### Table: minimum optical phonon frequency, lattice parameter a and formation energy for crystals with the half-Heusler structure that contain antimony

Below are calculated minimum optical phonon frequency, lattice parameter a and formation energy for 7 crystals with the half-Heusler structure that contain antimony. The method throughout is PBEsol, and the code is SIESTA 5.4.2.

| crystal | min. optical phonon at Γ (cm⁻¹) | a (Å) | formation energy (eV/atom) |
|---|---|---|---|
| NbFeSb | 212.49 | 5.9105 | -0.3276 |
| TaFeSb | 184.68 | 5.9007 | -0.2601 |
| MgAgSb | 141.74 | 6.5237 | -0.2186 |
| VFeSb | 221.50 | 5.7446 | -0.1603 |
| MgHgSb | 105.17 | 6.7964 | -0.0817 |
| MgInSb | 103.94 | 7.0457 | 0.0765 |
| ZnAgSb | 107.50 | 6.3807 | 0.1488 |

Of all the entries, ZnAgSb has the highest formation energy, at 0.1488 eV/atom, and NbFeSb has the lowest, at -0.3276 eV/atom. On the whole, the minimum optical phonon frequency goes down as the formation energy goes up. Expect some exceptions. An exception to watch for is VFeSb. Its formation energy of -0.1603 eV/atom is above the -0.2601 eV/atom of TaFeSb, and still its minimum optical phonon frequency (221.50 cm⁻¹) is higher than that of TaFeSb (184.68 cm⁻¹). If we take only the 3 crystals that contain iron, the formation energy averages -0.2493 eV/atom. Over the remaining crystals it averages -0.0187 eV/atom.